# Crystals that contain ruthenium compared by basal-plane Drude plasma energy, mean nearest-neighbour distance and basal-plane product of resistivity and mean free path

The table lists basal-plane Drude plasma energy, mean nearest-neighbour distance and basal-plane product of resistivity and mean free path for 6 crystals that contain ruthenium, all calculated with PBEsol in Quantum ESPRESSO 7.5.

| crystal | basal-plane Drude plasma energy (eV) | mean nearest-neighbour distance (Å) | basal-plane product of resistivity and mean free path (×10⁻¹⁶ Ω m²) |
|---|---|---|---|
| NiRuSiGe (P4mm) | 5.176 | 2.478 | 11.3 |
| Al3CoRu2 (P-3m1) | 5.569 | 2.512 | 8.8 |
| Al3NiCuRu (P4mm) | 5.552 | 2.522 | 9.7 |
| Al3PtRu2 (P4/mmm) | 5.940 | 2.561 | 9.0 |
| CuRu (WC type) | 7.905 | 2.605 | 4.2 |
| RhRu (P4/mmm) | 9.601 | 2.656 | 3.7 |

A tendency is clear: where the basal-plane Drude plasma energy is higher, the mean nearest-neighbour distance is mostly larger too. Against the trend, the mean nearest-neighbour distance of Al3CoRu2 (2.512 Å) is smaller than that of Al3NiCuRu (2.522 Å), even though the basal-plane Drude plasma energy of Al3CoRu2 is higher, 5.569 eV against 5.552 eV. The mean nearest-neighbour distance is largest for RhRu (2.656 Å) and smallest for NiRuSiGe (2.478 Å).